# Table of transverse speed of sound and density for crystals that contain selenium

This table holds calculated transverse speed of sound and density for 9 crystals that contain selenium, obtained with PET-OMat-S+D3(BJ) in UPET.

```
crystal	structure	transverse speed of sound (km/s)	density (g/cm³)
Na4Se5S	Cm	1.8	3.720
ZnCdSe2	P3m1	1.8	5.445
Ga4Te5Se	P1	1.8	5.526
Cd6Te5Se	P31m	1.5	5.724
Hg3TeSeS	P3m1	1.3	7.725
Cd8TeSe6S	F-43m	1.6	5.492
Cd4TeSe2S	P-42m	1.6	5.452
ZnCdSe2	R3m	1.9	5.446
Cd6Te4SeS	P3	1.5	5.616
```

At the top of the range in density stood Hg3TeSeS with 7.725 g/cm³, and at the bottom Na4Se5S with 3.720 g/cm³. A higher transverse speed of sound tended to go with a lower density. One exception was Ga4Te5Se: its transverse speed of sound was higher than that of Cd4TeSe2S (1.8 km/s against 1.6 km/s), yet its density was higher (5.526 g/cm³ against 5.452 g/cm³). A further exception appeared when ZnCdSe2 (R3m) was compared with Na4Se5S. Despite the higher transverse speed of sound of ZnCdSe2 (R3m) (1.9 km/s, against 1.8 km/s for Na4Se5S), the density of ZnCdSe2 (R3m) came out higher: 5.446 g/cm³ for ZnCdSe2 (R3m) and 3.720 g/cm³ for Na4Se5S. Averaged over the 6 crystals that contain tellurium, the density was 5.922 g/cm³, compared with 4.870 g/cm³ for the others. The calculations gave no answer on whether each of these crystals can be made. Some have been described only on paper.